## Crystals of space group Pmma: band gaps

We calculated the band gaps of 10 crystals of space group Pmma with PBE, using CP2K. The results are collected in the table. All calculations started from structures that had been relaxed with r2SCAN. The column for mean atomic mass came from the formula alone, not from the calculations. PBE usually gives band gaps smaller than those measured.

\begin{tabular}{lrr}
\hline
crystal & mean atomic mass (u) & band gap (eV) \\
\hline
NbRh & 97.91 & 0.00 \\
ZrNbN2 & 53.04 & 0.00 \\
ZrHfN2 & 74.43 & 0.00 \\
MgZn & 44.84 & 0.00 \\
Pt2SiGe & 122.72 & 0.00 \\
LaTiNO2 & 46.56 & 0.77 \\
ZrTiO4 & 33.85 & 2.03 \\
TiSiO4 & 23.32 & 3.29 \\
SiGeO4 & 27.45 & 4.07 \\
ZrSiO4 & 30.55 & 4.15 \\
\hline
\end{tabular}

There was a general trend in the table for the mean atomic mass to be lower when the band gap was larger. An exception to this was found in ZrSiO4 compared with TiSiO4: 4.15 eV against 3.29 eV for the band gap, which is larger for ZrSiO4, but 30.55 u against 23.32 u for the mean atomic mass, which is higher for ZrSiO4. The mean band gap was 2.86 eV among the 5 crystals that contain oxygen and 0.00 eV among the rest.